Listed here are 7 crystals that contain indium, each with its density of states near the Fermi level and mean nearest-neighbour distance as calculated in VASP at the r2SCAN level.

```
crystal             DOS within 0.2 eV of the Fermi level (states/eV per atom)  mean nearest-neighbour distance (Å)
AlIn2SbP2 (P-3m1)                                                       0.351                                 2.72
LiIn2Ge (Heusler)                                                       0.515                                 3.05
In2BSb2P (I-4m2)                                                        0.046                                 2.47
InPd (CsCl type)                                                        0.318                                 2.83
SrAl2InAs (P3m1)                                                        0.355                                 2.79
InCuTe2 (R3m)                                                           0.095                                 2.64
In3Cu2Au2Sn (Pmm2)                                                      0.311                                 2.70
```

Crystals with a larger mean nearest-neighbour distance mostly have a higher density of states near the Fermi level as well, although the trend is not strict. The tendency does not hold for InPd and AlIn2SbP2. Although the mean nearest-neighbour distance of InPd is larger (2.83 Å against 2.72 Å), its density of states near the Fermi level is lower than that of AlIn2SbP2 (0.318 states/eV per atom against 0.351 states/eV per atom). LiIn2Ge shows the largest mean nearest-neighbour distance in this set, 3.05 Å, and In2BSb2P the smallest, 2.47 Å.